We calculated the band gaps of 10 crystals that contain indium with PBEsol, using FLEUR MaX-R8.1, and collected the results in the table below. Before the calculations, each structure was relaxed with PBE. The mean atomic mass is set by the formula alone, not by the calculations.

| crystal | band gap (eV) | mean atomic mass (u) |
|---|---|---|
| AlIn3N4 (Pmmm) | 0.281 | 53.43 |
| GaInTe2 (I222) | 0.000 | 109.94 |
| InAlN2 (P4/nmm) | 1.415 | 42.45 |
| InAgAu3 (P3m1) | 0.000 | 162.72 |
| YSc2InN4 (I4/mmm) | 0.640 | 43.71 |
| LaInAu (P-62m) | 0.000 | 150.23 |
| MgIn (P4/mmm) | 0.000 | 69.56 |
| Sc4In3N7 (R-3m) | 0.971 | 44.45 |
| Al2GaInN4 (P3m1) | 1.023 | 36.82 |
| InBi2N3 (P-3m1) | 0.000 | 95.80 |

The mean band gap is 0.722 eV among the 6 crystals that contain nitrogen and 0.000 eV among the others. Where the band gap is larger, the mean atomic mass is usually lower. InAlN2 and Al2GaInN4 go against this. InAlN2 has the larger band gap (1.415 eV against 1.023 eV), yet its mean atomic mass is higher (42.45 u against 36.82 u).